**Longitudinal speed of sound, transverse speed of sound, bulk modulus and formation energy for a set of crystals that contain titanium**

All values in the table are calculated. They cover the longitudinal speed of sound, transverse speed of sound, bulk modulus and formation energy of 20 crystals that contain titanium and come from LDA runs in the unnamed code.

\begin{tabular}{lrrrr}
\hline
crystal & longitudinal speed of sound (km/s) & transverse speed of sound (km/s) & bulk modulus (GPa) & formation energy (eV/atom) \\
\hline
TiSiC2 (P3m1) & 9.1 & 4.61 & 199.5 & -0.120 \\
ZrTiN2 (P4/mmm) & 9.0 & 5.20 & 293.1 & -2.065 \\
Ca2TiRuO6 (P4/mmm) & 8.4 & 4.40 & 215.2 & -2.792 \\
Li8TiO6 (P6\_3cm) & 8.0 & 4.67 & 85.3 & -2.428 \\
Ba2SrCaTi4O12 (I4/mmm) & 7.9 & 4.54 & 198.8 & -3.509 \\
BaLaTi2O6 (Fm-3m) & 7.4 & 4.15 & 207.4 & -3.579 \\
CaTi2PbO6 (P4/mmm) & 7.4 & 4.14 & 204.8 & -3.044 \\
HfTiN2 (P4/mmm) & 7.3 & 4.29 & 303.3 & -2.091 \\
TiInN2 (P4/mmm) & 7.2 & 3.92 & 233.3 & -0.731 \\
Ba2TiRuO6 (P4/mmm) & 7.1 & 4.07 & 203.8 & -2.859 \\
HfTiTaN3 (P-3m1) & 6.8 & 3.83 & 324.8 & -1.845 \\
BaSrTiSnO6 (Pmm2) & 6.8 & 3.91 & 164.4 & -3.039 \\
TiNi5 (F-43m) & 6.7 & 3.62 & 237.1 & -0.261 \\
Ti4Fe8Sn3C (Pm-3m) & 6.4 & 3.20 & 232.9 & -0.161 \\
Ti2AlMo (Heusler) & 6.2 & 2.76 & 169.0 & -0.329 \\
TiRuPb2O6 (P4/mmm) & 6.0 & 3.10 & 215.1 & -1.949 \\
TiTaAl2 (C2/m) & 5.7 & 3.12 & 149.4 & -0.336 \\
Ti2Pt2SiGe (P-4m2) & 5.3 & 2.69 & 182.9 & -0.961 \\
TiPt3 (Cu3Au type) & 5.0 & 2.69 & 284.3 & -0.902 \\
HfTi2Pb3O9 (Cm) & 4.5 & 2.19 & 127.0 & -2.684 \\
\hline
\end{tabular}

At the top end, ZrTiN2 reaches a transverse speed of sound of 5.20 km/s, and at the bottom end HfTi2Pb3O9 has 2.19 km/s. Crystals with a higher transverse speed of sound tend to have a higher longitudinal speed of sound as well. Not every pair fits. TiTaAl2 has a transverse speed of sound of 3.12 km/s and Ti2AlMo one of 2.76 km/s, yet the longitudinal speed of sound of TiTaAl2 (5.7 km/s) is lower than that of Ti2AlMo (6.2 km/s). The 3 crystals that contain lead have a mean transverse speed of sound of 3.14 km/s, against 3.86 km/s for the rest.